# Calculated density, volume per atom and formation energy of crystals of two elements

Here are the calculated density, volume per atom and formation energy of 15 crystals of two elements. Method: PBE+rVV10L, run in VASP 6.6.1. Unlike the other columns, the mean atomic mass follows directly from the formula.

<table>
<tr><th>crystal</th><th>density (g/cm³)</th><th>volume per atom (Å³)</th><th>mean atomic mass (u)</th><th>formation energy (eV/atom)</th></tr>
<tr><td>AuSn3 (Cu3Au type)</td><td>9.4</td><td>24.53</td><td>138.28</td><td>-0.016</td></tr>
<tr><td>AuPd3 (Cu3Au type)</td><td>13.7</td><td>15.67</td><td>129.06</td><td>-0.053</td></tr>
<tr><td>WAs2 (I4/mmm)</td><td>10.1</td><td>18.29</td><td>111.23</td><td>0.213</td></tr>
<tr><td>Cu3Au (Cu3Au type)</td><td>12.1</td><td>13.31</td><td>96.90</td><td>-0.044</td></tr>
<tr><td>WSi2 (I4/mmm)</td><td>9.8</td><td>13.58</td><td>80.00</td><td>-0.375</td></tr>
<tr><td>Cd3P2 (Pn-3m)</td><td>5.5</td><td>24.07</td><td>79.84</td><td>0.157</td></tr>
<tr><td>Cu3Sn (Pmmn)</td><td>8.9</td><td>14.40</td><td>77.34</td><td>-0.020</td></tr>
<tr><td>CrGa4 (Im-3m)</td><td>6.1</td><td>17.90</td><td>66.18</td><td>-0.148</td></tr>
<tr><td>MoN (P6_3mc)</td><td>9.1</td><td>10.06</td><td>54.98</td><td>-0.528</td></tr>
<tr><td>MoN (WC type)</td><td>9.0</td><td>10.12</td><td>54.98</td><td>-0.430</td></tr>
<tr><td>MoN (I4/mmm)</td><td>7.8</td><td>11.71</td><td>54.98</td><td>-0.240</td></tr>
<tr><td>Zn3P2 (Pn-3m)</td><td>4.7</td><td>18.36</td><td>51.62</td><td>0.010</td></tr>
<tr><td>CoSi (Pnma)</td><td>6.3</td><td>11.56</td><td>43.51</td><td>-0.547</td></tr>
<tr><td>AsP4 (I4/mmm)</td><td>3.7</td><td>17.64</td><td>39.76</td><td>0.362</td></tr>
<tr><td>Al4Cu (I4/mmm)</td><td>3.7</td><td>15.22</td><td>34.29</td><td>-0.069</td></tr>
</table>

Across the table, the formation energy ranges from -0.547 eV/atom for CoSi to 0.362 eV/atom for AsP4. Where the formation energy is higher, the volume per atom is usually larger too.

The trend fails for Cu3Sn and CrGa4. Cu3Sn has the higher formation energy of the two, -0.020 eV/atom against -0.148 eV/atom. Still, its volume per atom is smaller, at 14.40 Å³ against 17.90 Å³. Crystals that contain phosphorus (3 of them) average 0.176 eV/atom in formation energy, the rest -0.188 eV/atom.